**Values of density and lattice parameter a for crystals with the hcp structure**

Each row holds one of 8 crystals with the hcp structure. The columns give density and lattice parameter a. The values come from calculations with PBE+D3(BJ) in Quantum ESPRESSO.

| crystal | density (g/cm³) | a (Å) |
|---|---|---|
| Li | 0.6 | 2.960 |
| Mg | 1.9 | 3.133 |
| Al | 2.8 | 2.803 |
| In | 7.3 | 3.378 |
| Sn | 7.5 | 3.375 |
| Sb | 7.7 | 3.392 |
| Cu | 9.4 | 2.507 |
| Ag | 10.6 | 2.885 |

In this table the density and the lattice parameter a show no clear relation. Of the crystals in the table, Sb has the largest lattice parameter a, at 3.392 Å. The smallest lattice parameter a belongs to Cu, at 2.507 Å.